The lattice parameter a and Debye temperature shown for these 11 crystals of the Cu3Au type are calculated values, obtained with MACE-MPA-0 in MACE.

```
crystal,a (Å),elastic Debye temperature (K)
LuTl3,4.7280,130.93
LiCd3,4.3545,180.69
ZnPt3,3.9270,259.03
ScZr3,4.5237,275.78
Zr3Al,4.3789,344.89
Co3Au,3.7018,372.97
Co3Ag,3.6968,400.43
NbNi3,3.6955,417.20
Co3Cu,3.5492,468.81
CoTc3,3.7796,482.45
NbCo3,3.6506,493.78
```

- In most rows, lattice parameter a and Debye temperature pull in opposite directions: a larger lattice parameter a usually comes with a lower Debye temperature.
- One pair that goes against it is ScZr3 and LiCd3. Although ScZr3 has the larger lattice parameter a, 4.5237 Å compared with 4.3545 Å, its Debye temperature of 275.78 K is higher than the 180.69 K of LiCd3.
- Across the table, Debye temperatures run from 130.93 K for LuTl3 to 493.78 K for NbCo3.
- With lattice parameters a of 4.3545 Å and 4.3789 Å, LiCd3 and Zr3Al are almost level in lattice parameter a, but not in Debye temperature, where they reach 180.69 K and 344.89 K.